### A table of minimum direct gap, density and volume per atom for crystals of two elements

Using the unnamed code with r2SCAN, I calculated the minimum direct gap, density and volume per atom of 9 crystals of two elements, and these are the values. The mean atomic mass is taken from the formula and is not an output of the calculations.

```
crystal    structure  mean atomic mass (u)  minimum direct gap (eV)  density (g/cm³)  volume per atom (Å³)
BeO        rock salt                 12.51                    9.694            3.505                   5.9
CdF2        fluorite                 50.14                    4.306            6.385                  13.0
GeO2          P6_222                 34.88                    4.104            3.546                  16.3
MgS2        P6_3/mmc                 29.48                    1.391            2.387                  20.5
Si3Sn           C2/m                 50.74                    0.530            3.620                  23.3
MgS         P4_2/mnm                 28.18                    4.066            1.979                  23.6
CdS      zinc blende                 72.23                    1.544            4.725                  25.4
BaP            P-6m2                 84.15                    0.795            4.119                  33.9
Rb3As       P6_3/mmc                 82.83                    0.338            3.198                  43.0
```

The volume per atom and the minimum direct gap tend to run against each other: a larger volume per atom mostly comes with a smaller minimum direct gap. Compared with MgS2, MgS has a larger volume per atom (23.6 Å³ against 20.5 Å³) and still a minimum direct gap that is larger (4.066 eV against 1.391 eV). The largest volume per atom I found is that of Rb3As (43.0 Å³). The smallest volume per atom is that of BeO (5.9 Å³).